Crystals that contain magnesium compared by elastic constant C33, maximum zone-centre phonon frequency without LO shift and longitudinal speed of sound

Using UPET with PET-OMAD-S+D3(BJ), we computed the elastic constant C33, maximum zone-centre phonon frequency without LO shift and longitudinal speed of sound of 10 crystals that contain magnesium. The table summarizes the results.

```
crystal     structure  C33 (GPa)  max. phonon at Γ, no LO shift (cm⁻¹)  longitudinal speed of sound (km/s)
MgSnN2          I-42d     180.29                                   649                               6.366
Mg5TeSe4         I4/m     135.86                                   299                               5.184
Mg2ZnCdS4        P3m1     105.89                                   385                               5.107
MgZn2SeS2       I-4m2      89.35                                   376                               5.062
MgZnHgS3         P3m1     110.30                                   378                               4.313
MgZnSe2        P6_3mc      96.21                                   342                               4.297
Mg3Te2S          P3m1      68.99                                   365                               4.084
Mg2ZnCdSe4       P3m1      91.12                                   320                               4.048
MgCdHgS3         P3m1      91.64                                   361                               4.007
Mg5Te3Se2       I-4m2      51.03                                   304                               3.892
```

In this set, the elastic constant C33 is highest for MgSnN2 (180.29 GPa) and lowest for Mg5Te3Se2 (51.03 GPa). Crystals with a higher longitudinal speed of sound tend to have a higher elastic constant C33 as well.

Compare MgZn2SeS2 and MgZnSe2: MgZn2SeS2 has the higher longitudinal speed of sound, 5.062 km/s against 4.297 km/s, yet its elastic constant C33 of 89.35 GPa is lower than the 96.21 GPa found for MgZnSe2. Here too the tendency fails, for Mg3Te2S and MgCdHgS3. Mg3Te2S has the higher longitudinal speed of sound (4.084 km/s against 4.007 km/s), and still its elastic constant C33 is lower (68.99 GPa against 91.64 GPa for MgCdHgS3).